For 10 crystals that contain tin, formation energy, mean nearest-neighbour distance and density were calculated with PBEsol, using VASP 6.6.1. The table gives the results. Some of these crystals exist only on paper. Calculations like these cannot tell which of them can be made.

```
crystal,structure,formation energy (eV/atom),mean nearest-neighbour distance (Å),density (g/cm³)
Si7Ge3SnC,Cm,0.2143,2.2392,3.84
SrMg2InSn,I4mm,-0.4181,2.9961,4.50
Si3Ge5Sn4,Cm,0.0788,2.4712,4.97
GeSnTeSe,Amm2,-0.2396,2.8064,6.27
Sn4As3P,Pm-3m,-0.0966,2.8336,6.66
SnPb6S7,R-3,-0.5360,2.9157,7.41
Hf3GeSnC3,R3m,0.1049,2.1898,9.00
CoCu2Pd3Sn6,P-3m1,-0.3096,2.6151,9.02
Ni3Ag3Sn2,P-4m2,-0.0389,2.6604,10.13
CuAuPdSn,P3m1,-0.0088,2.5303,11.05
```

Mostly, the formation energy is lower in crystals whose mean nearest-neighbour distance is larger. Sn4As3P and CoCu2Pd3Sn6 go against this. Sn4As3P has the larger mean nearest-neighbour distance (2.8336 Å against 2.6151 Å), yet its formation energy is higher: −0.0966 eV/atom against −0.3096 eV/atom. The mean nearest-neighbour distance ranges from 2.1898 Å for Hf3GeSnC3 to 2.9961 Å for SrMg2InSn.